The 12 films that contain nitrogen in this table are compared by ionisation energy, electron affinity and minimum direct gap. The calculations used LDA and were run in SIESTA 5.4.2. The structures used here come from an earlier relaxation with PBEsol.

```
crystal	crystal structure	film	ionisation energy (eV)	electron affinity (eV)	minimum direct gap (eV)
YScN2(010)	C2/m	8.3 Å	2.811	2.567	0.244
Y2ScAlN4(11-20)	R3m	6.5 Å	3.241	2.044	1.476
YScInN3(010)	Imm2	7.0 Å	4.005	2.886	1.312
NaSi2N3(110)	Cmc2_1	4.8 Å	4.331	1.324	3.321
GaAlN2(110)	P4/mmm	18.6 Å	4.671	4.083	1.200
Ta3N5(001)	Cmcm	10.2 Å	4.819	3.761	1.232
AlBPN(010)	Cm	6.1 Å	5.070	3.862	1.217
In3AsN2(100)	Imm2	3.7 Å	5.343	3.800	1.818
AlGa2N3(11-20)	P3m1	9.5 Å	5.951	3.989	2.000
Si3N4(0001)	P6_3/m	7.3 Å	5.961	4.204	1.825
TaNO(100)	C2/m	18.7 Å	6.972	4.896	2.158
Si2N2O(110)	Cmc2_1	18.8 Å	6.994	3.263	3.794
```

There is a general tendency for the ionisation energy to be higher where the electron affinity is larger. GaAlN2(110) and Si2N2O(110) run against this tendency. Although the electron affinity of GaAlN2(110) is larger, 4.083 eV as against 3.263 eV, its ionisation energy (4.671 eV) is lower than that of Si2N2O(110) (6.994 eV). The 3 crystals that contain yttrium have a mean electron affinity of 2.499 eV. For the others the mean is 3.687 eV. TaNO(100) has the largest electron affinity in the table (4.896 eV). The smallest electron affinity is found for NaSi2N3(110) (1.324 eV).